In this table you will find 10 point defects in crystals that contain hafnium. I computed their defect formation energy, outward shift of the neighbours and maximum shift of a host atom with MACE-MPA-0, running MACE.

| crystal | crystal structure | defect | defect formation energy (eV) | mean outward shift of neighbours (Å) | max. shift of a host atom (Å) |
|---|---|---|---|---|---|
| Hf2SiSnO8 | Cmm2 | O vacancy (site 4 of 4), cell of 23 atoms | 4.13 | 0.021 | 0.34 |
| Hf2GeSnO8 | Cmm2 | O vacancy (site 3 of 4), cell of 23 atoms | 4.17 | 0.035 | 0.31 |
| Zr3HfCN3 | R3m | Zr-on-Hf antisite, cell of 32 atoms | 0.18 | 0.045 | 0.05 |
| HfTi6N7 | C2/m | Ti vacancy (site 2 of 3), cell of 27 atoms | 3.40 | 0.063 | 0.13 |
| HfNb2VC4 | R3m | V vacancy, cell of 31 atoms | 5.12 | 0.082 | 0.09 |
| ScHf6N8 | Fm-3m | Hf vacancy, cell of 29 atoms | 4.41 | 0.109 | 0.15 |
| ZrHfCN | R3m | Hf vacancy, cell of 27 atoms | 5.43 | 0.134 | 0.15 |
| Ca6HfO8 | Fm-3m | Ca vacancy, cell of 29 atoms | 7.49 | 0.137 | 0.16 |
| Zr2HfTiSi4O16 | C2 | Si vacancy (site 1 of 3), cell of 23 atoms | 12.63 | 0.197 | 0.26 |
| Zr3HfO8 | P-42m | Zr vacancy (4-fold site), cell of 23 atoms | 15.45 | 0.332 | 0.60 |

Broadly, I see defect formation energy and outward shift of the neighbours rising and falling together here, in the sense that a higher defect formation energy tends to come with a larger outward shift of the neighbours. Not every pair fits. For the O vacancy in Hf2SiSnO8 and the Zr-on-Hf antisite in Zr3HfCN3 the defect formation energy is 4.13 eV and 0.18 eV, the outward shift of the neighbours 0.021 Å and 0.045 Å, so the O vacancy in Hf2SiSnO8 has the smaller outward shift of the neighbours in spite of its higher defect formation energy.

The O vacancy in Hf2GeSnO8 and the Ti vacancy in HfTi6N7 break the tendency too. I get a higher defect formation energy for the O vacancy in Hf2GeSnO8 (4.17 eV, compared with 3.40 eV for the Ti vacancy in HfTi6N7), but the outward shift of the neighbours of the O vacancy in Hf2GeSnO8 is smaller, at 0.035 Å compared with 0.063 Å. Of the crystals in the table, the Zr vacancy in Zr3HfO8 has the largest outward shift of the neighbours (0.332 Å) and the O vacancy in Hf2SiSnO8 the smallest (0.021 Å).

Every defect considered is neutral, and I measure its energy against the pure elements as the source and sink of atoms.